Results for films that contain arsenic: band gap, ionisation energy and electron affinity

Below are the band gap, ionisation energy and electron affinity of 13 films that contain arsenic. All values come from HSE06 calculations run in VASP. The calculations use geometries relaxed earlier with PBE.

| crystal | crystal structure | film | band gap (eV) | ionisation energy (eV) | electron affinity (eV) |
|---|---|---|---|---|---|
| In3SbAsP(100) | Imm2 | 11.1 Å | 1.0 | 5.039 | 3.998 |
| In2SbAs(11-20) | R3m | 9.1 Å | 1.2 | 5.090 | 3.873 |
| GaIn2As3(11-20) | P3m1 | 6.4 Å | 1.1 | 5.361 | 4.299 |
| AlGa2SbAs2(010) | Cm | 6.3 Å | 0.8 | 5.380 | 4.538 |
| Al2SbAs(11-20) | R3m | 10.6 Å | 1.1 | 5.406 | 4.261 |
| In2AsP(11-20) | R3m | 8.6 Å | 1.6 | 5.450 | 3.817 |
| AlIn2As3(11-20) | P3m1 | 6.4 Å | 1.1 | 5.505 | 4.408 |
| AlBAs2(11-20) | R3m | 7.4 Å | 1.4 | 5.543 | 4.151 |
| AlGa2As3(11-20) | P3m1 | 8.1 Å | 1.8 | 5.550 | 3.787 |
| Ga3As2P(010) | Imm2 | 6.0 Å | 1.1 | 5.630 | 4.492 |
| Al5AsP3N(100) | – | 8 Å, N at the surface | 2.0 | 5.661 | 3.614 |
| Al5As3P2(11-20) | R3m | 8.0 Å | 1.9 | 5.966 | 4.040 |
| AlInAsP(11-20) | R3m | 4.1 Å | 2.7 | 6.019 | 3.362 |

Of the crystals in the table, AlInAsP(11-20) has the highest ionisation energy, at 6.019 eV, and In3SbAsP(100) has the lowest ionisation energy, at 5.039 eV. As a rule, the ionisation energy rises as the band gap rises, although individual crystals deviate. In2AsP(11-20) is an exception to this: its band gap is larger than that of Ga3As2P(010) (1.6 eV against 1.1 eV), yet its ionisation energy is lower (5.450 eV against 5.630 eV). A mean ionisation energy of 5.229 eV is found for the 4 crystals that contain antimony. The other crystals average 5.632 eV.